**Electronic permittivity and minimum direct gap for a set of crystals of space group R-3**

The table below lists the electronic permittivity and minimum direct gap of 7 crystals of space group R-3, all calculated with r2SCAN in the unnamed plane-wave code.

| crystal | electronic relative permittivity | minimum direct gap (eV) |
|---|---|---|
| RbPF6 | 1.9 | 8.6 |
| RbAsF6 | 2.0 | 6.6 |
| RbSbF6 | 2.0 | 6.3 |
| C | 7.1 | 5.0 |
| RbBiF6 | 2.2 | 4.0 |
| CdGeO3 | 4.2 | 2.5 |
| TeSO6 | 5.2 | 2.1 |

The electronic permittivity is highest for C, at 7.1, and lowest for RbPF6, at 1.9. Crystals with a higher electronic permittivity tend to have a smaller minimum direct gap, though the trend is not strict. One pair that goes against the trend is C and CdGeO3. The electronic permittivity is 7.1 for C and 4.2 for CdGeO3, while the minimum direct gap is 5.0 eV and 2.5 eV, so the minimum direct gap of C is larger despite its higher electronic permittivity. Splitting the table, the 4 crystals that contain fluorine come to a mean electronic permittivity of 2.0, and the others to 5.5.